# Table of distance to the site's neighbours and maximum gap near the Fermi level for point defects in crystals that contain tin

For 14 point defects in crystals that contain tin, distance to the site's neighbours and maximum gap near the Fermi level were calculated with PBE+D3(BJ) using VASP and are tabulated below.

```
crystal     crystal structure                                                                 defect  mean distance to neighbours (Å)  max. gap near the Fermi level (eV)
Pt3SnSe2S6               P3m1                                             Cl-doped, cell of 36 atoms                           2.5142                                 0.2
SnSeS                    P3m1  Br-doped, +0.75% biaxial strain in the (0001) plane, cell of 27 atoms                           2.9047                                 0.8
Sn2SeS3                  P3m1                       8.33% Br, −1% biaxial strain in the (0001) plane                           2.8542                                 0.5
Sn3SeS5                  P3m1                                                                  5% Cl                           2.7618                                 0.6
PtSn3Se2S6                 Cm                                             Cl-doped, cell of 24 atoms                           2.7290                                 0.8
TiSnS4                  P-3m1                                             Se-doped, cell of 24 atoms                           2.5850                                 0.3
PtSnS4                   P2/m                                             In-doped, cell of 24 atoms                           2.6072                                 0.5
Sn4Se7S                  P3m1                                             Te-doped, cell of 36 atoms                           2.9007                                 0.3
ZrSnS4                   P3m1                                                               4.17% As                           2.6833                                 0.2
SnS2                   P6_3mc                                             Br-doped, cell of 24 atoms                           2.8635                                 1.0
Sn4SeS7                  P3m1                                             As-doped, cell of 36 atoms                           2.7022                                 0.4
Sn3Se4S2                 P3m1                                             Hf-doped, cell of 36 atoms                           2.6826                                 0.3
HfSn2S6                  C2/m                                              P-doped, cell of 27 atoms                           2.5938                                 0.3
Sn4Se5S3                   Cm                                              P-doped, cell of 24 atoms                           2.6065                                 0.3
```

The distance to the site's neighbours ranges from 2.5142 Å for Cl-doped Pt3SnSe2S6 to 2.9047 Å for Br-doped SnSeS. Crystals with a larger maximum gap near the Fermi level mostly have a larger distance to the site's neighbours. Compared with Te-doped Sn4Se7S, In-doped PtSnS4 has the larger maximum gap near the Fermi level (0.5 eV against 0.3 eV), yet its distance to the site's neighbours of 2.6072 Å is smaller than the 2.9007 Å of Te-doped Sn4Se7S. Averaged over the 3 crystals that contain platinum, the distance to the site's neighbours is 2.6168 Å. Over the others it is 2.7398 Å.